Table contents: formation energy, density, mean nearest-neighbour distance and Fermi velocity of 6 crystals of space group P6/mmm that contain aluminium, from r2SCAN calculations performed with VASP.

```
crystal  formation energy (eV/atom)  density (g/cm³)  mean nearest-neighbour distance (Å)  mean Fermi velocity (×10⁵ m/s)
AlP2                           0.52              3.2                                2.512                          12.665
CaAl2                         -0.28              2.3                                2.849                           7.782
ZrAl2                         -0.49              4.5                                2.696                           6.903
ScAl2                         -0.50              3.0                                2.722                           5.850
ThAl2                         -0.51              6.8                                2.790                           4.468
Al2Mo                         -0.18              5.5                                2.587                           4.042
```

The mean nearest-neighbour distance of CaAl2, 2.849 Å, is the maximum of the set. The minimum, 2.512 Å, belongs to AlP2. In most cases the formation energy is lower where the mean nearest-neighbour distance is larger. For CaAl2 and ScAl2 the trend does not hold: CaAl2 has the larger mean nearest-neighbour distance (2.849 Å, 2.722 Å for ScAl2), and its formation energy of -0.28 eV/atom is higher than the -0.50 eV/atom of ScAl2.